Calculated values of the band gap and electronic permittivity are reported for 16 crystals of three elements. The unnamed code was used throughout, with r2SCAN as the method. The structures used here were obtained from a preceding relaxation with PBE. The mean atomic mass was obtained from the formula and not from the calculations.

| crystal | structure | band gap (eV) | electronic relative permittivity | mean atomic mass (u) |
|---|---|---|---|---|
| TiSiC2 | P3m1 | 1.37 | 11.25 | 25.0 |
| Hf3Ge3N8 | R3 | 1.48 | 6.21 | 61.8 |
| Zr3Ge3N8 | R3 | 1.51 | 6.65 | 43.1 |
| Hf5GeN8 | Pm | 1.59 | 6.05 | 76.9 |
| Ga2CdSe4 | I-4 | 1.80 | 6.63 | 81.1 |
| YGa5N6 | P3m1 | 1.89 | 6.06 | 43.5 |
| Sc3In2N5 | C2/m | 2.00 | 8.58 | 43.5 |
| LiAgF2 | R-3m | 2.21 | 3.52 | 38.2 |
| YAlN2 | C2/m | 2.34 | 5.44 | 36.0 |
| Ge2SiN4 | R3m | 2.36 | 5.98 | 32.8 |
| Si3Ge3N8 | Imm2 | 2.57 | 5.70 | 29.6 |
| HfSnO4 | Cmmm | 2.80 | 4.25 | 60.2 |
| MgAl2S4 | spinel | 2.99 | 5.08 | 29.5 |
| ZrSi5N8 | I-4 | 3.79 | 5.05 | 24.6 |
| HfSi5N8 | I-4 | 3.88 | 4.92 | 30.8 |
| Tl2SnF6 | P-3m1 | 4.92 | 2.73 | 71.3 |

- Crystals with a higher electronic permittivity tend to have a smaller band gap.
- A deviation is observed for MgAl2S4 compared with LiAgF2. Its electronic permittivity is higher (5.08 against 3.52), but its band gap (2.99 eV) is larger than that of LiAgF2 (2.21 eV).
- An additional counterexample is provided by Sc3In2N5 relative to Hf3Ge3N8. The higher electronic permittivity is found for Sc3In2N5 (8.58, as opposed to 6.21), while the band gap of Sc3In2N5, at 2.00 eV, is larger than that of Hf3Ge3N8 at 1.48 eV.
- The highest electronic permittivity in the table is found for TiSiC2 (11.25), and the lowest for Tl2SnF6 (2.73).